### Calculated surface energy, density of states near the Fermi level, work function and mean nearest-neighbour distance for films that contain silicon

Below are the surface energy, density of states near the Fermi level, work function and mean nearest-neighbour distance for 9 films that contain silicon, calculated with PBEsol as implemented in GPAW 26.7.0.

| crystal | crystal structure | film | surface energy (J/m²) | DOS within 0.2 eV of the Fermi level (states/eV per atom) | work function (eV) | mean nearest-neighbour distance (Å) |
|---|---|---|---|---|---|---|
| CoPtSi4(101) | P4/mmm | 6.4 Å | 1.19 | 0.209 | 4.9 | 2.31 |
| Si3Ge2C(11-20) | P3m1 | 7.3 Å | 0.71 | 0.230 | 4.7 | 2.14 |
| WSiC2(11-20) | P3m1 | 7.7 Å | 2.25 | 0.349 | 4.6 | 1.89 |
| HfNiSi4(11-20) | R-3m | 3.7 Å | 1.64 | 0.509 | 4.3 | 2.32 |
| CoNiSi4(100) | P4/nmm | 3.8 Å | 1.73 | 0.518 | 4.7 | 2.28 |
| Co2NiSi6(11-20) | P-3m1 | 7.5 Å | 1.84 | 0.531 | 5.1 | 2.29 |
| ZrSiGe(001) | C2/c | 4.5 Å | 1.68 | 0.683 | 3.7 | 2.55 |
| TiNbSi2(010) | Cmmm | 9.0 Å | 1.47 | 0.694 | 3.9 | 2.57 |
| VWSi2Ge2(110) | P4/mmm | 6.8 Å | 2.17 | 0.931 | 4.3 | 2.53 |

Looking at the density of states near the Fermi level, the extremes are VWSi2Ge2(110) at 0.931 states/eV per atom and CoPtSi4(101) at 0.209 states/eV per atom. There is a general tendency for the mean nearest-neighbour distance to be larger where the density of states near the Fermi level is higher, with some exceptions. This does not hold for WSiC2(11-20) and CoPtSi4(101): the density of states near the Fermi level of WSiC2(11-20) is higher (0.349 states/eV per atom compared with 0.209 states/eV per atom), but its mean nearest-neighbour distance is smaller, 1.89 Å against 2.31 Å.